The table below lists the band gaps of 9 crystals that contain indium, calculated with PW91 in SIESTA 5.4.2. Structural relaxation was carried out separately, with LDA, prior to these calculations. The mean atomic mass is not a result of the calculations. It follows directly from the chemical formula.

```json
[
  {"crystal": "Al3InC3", "structure": "P-6m2", "mean atomic mass (u)": 33.11, "band gap (eV)": 0.00},
  {"crystal": "Ga7InSb8", "structure": "P3m1", "mean atomic mass (u)": 98.56, "band gap (eV)": 0.00},
  {"crystal": "Ga7InAs8", "structure": "P3m1", "mean atomic mass (u)": 75.14, "band gap (eV)": 0.31},
  {"crystal": "In2S3", "structure": "R-3", "mean atomic mass (u)": 65.16, "band gap (eV)": 0.70},
  {"crystal": "In2S3", "structure": "R-3c", "mean atomic mass (u)": 65.16, "band gap (eV)": 0.72},
  {"crystal": "Ga7InP8", "structure": "P3m1", "mean atomic mass (u)": 53.17, "band gap (eV)": 1.00},
  {"crystal": "Al2InSb3", "structure": "P3m1", "mean atomic mass (u)": 89.01, "band gap (eV)": 1.05},
  {"crystal": "Ga7InN8", "structure": "P3m1", "mean atomic mass (u)": 44.68, "band gap (eV)": 1.07},
  {"crystal": "Y3In5N8", "structure": "Cmm2", "mean atomic mass (u)": 59.55, "band gap (eV)": 1.18}
]
```

No clear trend connects the band gap with the mean atomic mass for these crystals. The series Ga7InN8 1.07 eV, Ga7InP8 1.00 eV, Ga7InAs8 0.31 eV, Ga7InSb8 0.00 eV varies only one element down a group of the periodic table. The band gap falls at every step. Al2InSb3 and Ga7InN8 have nearly the same band gap, 1.05 eV and 1.07 eV, but clearly different mean atomic masses: 89.01 u and 44.68 u.